We calculate the mean nearest-neighbour distance, electron affinity and minimum direct gap of 20 films that contain fluorine with PBE, using VASP 6.6.1, and collect the results in the table below.

| crystal | crystal structure | film | mean nearest-neighbour distance (Å) | electron affinity (eV) | minimum direct gap (eV) |
|---|---|---|---|---|---|
| BaSrF4(11-20) | R-3m | 8.6 Å | 2.509 | 0.952 | 5.47 |
| LaOF(110) | half-Heusler | 6.1 Å | 2.418 | 1.128 | 3.45 |
| MgF2(100) | rutile | 9.4 Å | 1.969 | 3.137 | 6.50 |
| KF(001) | rock salt | 13.5 Å | 2.693 | 0.804 | 5.16 |
| BaCdSbF(100) | P4/nmm | 7.0 Å | 2.715 | 2.759 | 0.48 |
| CdF2(111) | fluorite | 15.9 Å | 2.379 | 5.283 | 3.29 |
| Al4As3F3(010) | Cm | 5.9 Å | 2.068 | 4.368 | 1.19 |
| NaBiF4(11-20) | R-3m | 6.2 Å | 2.289 | 2.681 | 3.83 |
| MgZnF4(100) | Cmmm | 10.1 Å | 2.000 | 4.651 | 4.28 |
| SrCa2F6(110) | – | 10 Å, F at the surface | 2.400 | 1.421 | 6.49 |
| BaClF(100) | P4/nmm | 11.1 Å | 2.785 | 1.187 | 4.96 |
| ZnF2(001) | rutile | 6.3 Å | 1.948 | 4.454 | 3.92 |
| CsLaNF(11-20) | R3m | 3.9 Å | 2.430 | 1.235 | 0.96 |
| Rb2SnF6(10-10) | P-3m1 | 16.1 Å | 2.223 | 2.276 | 5.18 |
| CaF2(111) | fluorite | 12.7 Å | 2.381 | 1.421 | 6.84 |
| CaCdF4(100) | Pmmn | 3.9 Å | 2.252 | 3.395 | 4.05 |
| Na2BrF(110) | P4/mmm | 14.0 Å | 2.564 | 2.070 | 4.36 |
| Mg3Br4F2(100) | I4/mmm | 15.7 Å | 2.282 | 3.848 | 3.48 |
| Cs2PtBr4F2(110) | – | 8 Å, F at the surface | 2.521 | 4.141 | 1.72 |
| RbAsF6(11-20) | R-3 | 7.8 Å | 1.928 | 4.294 | 5.15 |

In most cases, the crystal with the larger mean nearest-neighbour distance has the smaller electron affinity. CdF2(111) departs from this trend: its mean nearest-neighbour distance is larger than that of MgF2(100) (2.379 Å against 1.969 Å), yet its electron affinity is larger (5.283 eV against 3.137 eV). BaCdSbF(100) and LaOF(110) form a further counterexample. Although BaCdSbF(100) has the larger mean nearest-neighbour distance (2.715 Å versus 2.418 Å), it has a larger electron affinity, with 2.759 eV against 1.128 eV for LaOF(110). The electron affinity separates BaSrF4(11-20) (0.952 eV) clearly from Cs2PtBr4F2(110) (4.141 eV), even though their values of mean nearest-neighbour distance are nearly equal at 2.509 Å and 2.521 Å. With 2.785 Å, BaClF(100) tops the table in mean nearest-neighbour distance, and RbAsF6(11-20) comes last with 1.928 Å.